This table collects calculated density, lattice parameter a and maximum zone-centre phonon frequency without LO shift for 9 crystals with the cubic Laves structure. The method throughout is vdW-DF-cx, and the program is SIESTA 5.4.2.

```
crystal  density (g/cm³)  a (Å)  max. phonon at Γ, no LO shift (cm⁻¹)
HfNi2             12.220  6.852                                 375.1
HfZn2             10.888  7.226                                 289.5
HfCd2             11.009  7.866                                 284.3
HfHg2             15.662  7.893                                 250.1
NaPt2             12.910  7.519                                 241.4
HfTa2             15.314  7.768                                 237.9
NaAg2              6.451  7.892                                 233.3
ZrTa2             12.666  7.804                                 226.4
NaAu2             11.329  7.878                                 223.8
```

Knowing the maximum zone-centre phonon frequency without LO shift of a crystal here tells one little about its density.